**Band gaps in crystals that contain tellurium from calculations**

For 8 crystals that contain tellurium, the band gaps were calculated with r2SCAN. The calculations were done in GPAW. The table shows the results. The crystal structures had been relaxed with rev-vdW-DF2 before these calculations. The mean atomic mass depends only on the chemical formula. It is therefore not a calculated property.

```
crystal             mean atomic mass (u)  band gap (eV)
WMoTeSe3 (P3m1)                      107          0.774
Mo4Te3Se4S (Pm)                       93          0.749
W2Mo2Te6SeS (Pm)                     120          0.724
WMoTe2S2 (P3m1)                      100          0.588
TaWTe2Se2 (P3m1)                     130          0.000
ReMo3Te3S5 (P3m1)                     85          0.000
MoSn3Te4Se4 (P3m1)                   107          0.000
Cd4TeSe3 (P4/mmm)                    102          0.000
```

The mean band gap differs between two groups. It is 0.521 eV for the 4 crystals that contain tungsten. It is 0.187 eV for the others. There is no obvious pattern linking the band gap to the mean atomic mass in these data.